### Table of maximum zone-centre phonon frequency without LO shift and transverse speed of sound for crystals that contain tin

For 16 crystals that contain tin the maximum zone-centre phonon frequency without LO shift and transverse speed of sound were computed with PBEsol, using the unnamed code, and the results are listed below.

| crystal | structure | max. phonon at Γ, no LO shift (cm⁻¹) | transverse speed of sound (km/s) |
|---|---|---|---|
| SrTi2SnO6 | P4/mmm | 729.67 | 4.3 |
| SiGeSn2O8 | P2/m | 835.31 | 4.3 |
| Sc2SiSnO7 | Cm | 1047.54 | 3.5 |
| Si3Sn | R3m | 464.88 | 3.5 |
| WSnO5 | Cm | 914.11 | 3.0 |
| Zr6AlSnC2 | Fm-3m | 588.65 | 2.9 |
| ZnSnO3 | R32 | 643.93 | 2.9 |
| CoRu2Sn | Heusler | 227.97 | 2.6 |
| MgSn2P2 | R-3m | 273.85 | 2.5 |
| Sn8Te4SeS3 | R-3m | 156.17 | 2.2 |
| CdSn4S5 | I4 | 214.73 | 2.1 |
| Cu2AuPd6Sn3 | Pmmm | 203.15 | 2.0 |
| Cu2HgSnTeSeS2 | Cm | 293.24 | 1.8 |
| BeAg2SnSe4 | I-4 | 470.60 | 1.8 |
| Hg2SnS3 | P-3m1 | 206.74 | 1.6 |
| HgSn5Se6 | C2/m | 139.47 | 1.6 |

At the top end of the maximum zone-centre phonon frequency without LO shift column sits Sc2SiSnO7 with 1047.54 cm⁻¹. At the bottom end sits HgSn5Se6 with 139.47 cm⁻¹. The transverse speed of sound and the maximum zone-centre phonon frequency without LO shift broadly move together here. A higher transverse speed of sound usually means a higher maximum zone-centre phonon frequency without LO shift, though not in every case.

An example that does not fit is CoRu2Sn against BeAg2SnSe4: 2.6 km/s against 1.8 km/s in transverse speed of sound, but 227.97 cm⁻¹ against 470.60 cm⁻¹ in maximum zone-centre phonon frequency without LO shift, so the maximum zone-centre phonon frequency without LO shift of CoRu2Sn is lower. A similar case is Sn8Te4SeS3 against Cu2HgSnTeSeS2. The transverse speed of sound of Sn8Te4SeS3 is higher (2.2 km/s versus 1.8 km/s), but its maximum zone-centre phonon frequency without LO shift of 156.17 cm⁻¹ is lower than the 293.24 cm⁻¹ of Cu2HgSnTeSeS2. The mean maximum zone-centre phonon frequency without LO shift is 834.11 cm⁻¹ for the 5 crystals that contain oxygen and 294.50 cm⁻¹ for all the others.